## Table of minimum direct gap, birefringence, Grüneisen parameter and longitudinal speed of sound for crystals that contain hafnium

Listed below are 6 crystals that contain hafnium with their minimum direct gap, birefringence, Grüneisen parameter and longitudinal speed of sound, as calculated with PBEsol in VASP 6.6.1.

| crystal | minimum direct gap (eV) | birefringence, extraordinary less ordinary index | Grüneisen parameter at 300 K | longitudinal speed of sound (km/s) |
|---|---|---|---|---|
| ZrHfSi2O8 (I-4m2) | 5.2 | 0.0567 | 0.722 | 8.0 |
| HfPdPb (half-Heusler) | 1.3 | 0.0000 | 1.730 | 3.9 |
| HfPtGe (half-Heusler) | 1.4 | 0.0000 | 1.603 | 4.4 |
| HfNiSn (half-Heusler) | 1.1 | 0.0000 | 1.558 | 4.8 |
| Ba2HfO4 (I4/mmm) | 3.5 | 0.0260 | 1.614 | 5.2 |
| Zr3HfO8 (I-42m) | 4.1 | −0.1215 | 2.264 | 6.4 |

Crystals with a larger Grüneisen parameter tended to have a lower birefringence. Compared with HfNiSn, Ba2HfO4 had a larger Grüneisen parameter, 1.614 against 1.558, but a higher birefringence, 0.0260 against 0.0000, contrary to the tendency. The largest Grüneisen parameter was calculated for Zr3HfO8, at 2.264, and the smallest Grüneisen parameter for ZrHfSi2O8, at 0.722.